We calculated the band gap and refractive index of 9 crystals of space group P6_3/mmc that contain sulfur with r2SCAN in the unnamed code. The results are collected in the table below.

\begin{tabular}{lrr}
\hline
crystal & band gap (eV) & long-wavelength refractive index \\
\hline
MgS2 & 1.329 & 2.326 \\
ScTlS2 & 1.198 & 2.811 \\
Zr2SN2 & 0.899 & 2.930 \\
AlCuS2 & 1.739 & 2.503 \\
LiCuS & 1.309 & 2.664 \\
LiAlS2 & 2.408 & 2.130 \\
AlAgS2 & 2.116 & 2.520 \\
Hf2SN2 & 1.210 & 2.815 \\
AlAuS2 & 1.967 & 2.649 \\
\hline
\end{tabular}

- The table shows a tendency for the band gap to decrease as the refractive index increases. Some crystals do not fit this tendency.
- Compare AlAgS2 and MgS2. AlAgS2 has the higher refractive index, 2.520 against 2.326. Its band gap, however, is larger: 2.116 eV against 1.329 eV.
- The refractive index of LiCuS is 2.664 and that of AlAuS2 is 2.649, almost the same. Their band gaps, 1.309 eV and 1.967 eV, differ clearly.
- Split the table in two groups. The 4 crystals that contain aluminium have a mean band gap of 2.058 eV, and all others have a mean of 1.189 eV.
- Consider the series AlCuS2 1.739 eV, AlAgS2 2.116 eV, AlAuS2 1.967 eV. One element is replaced by the next one down the same group, but the band gap does not change in one direction only.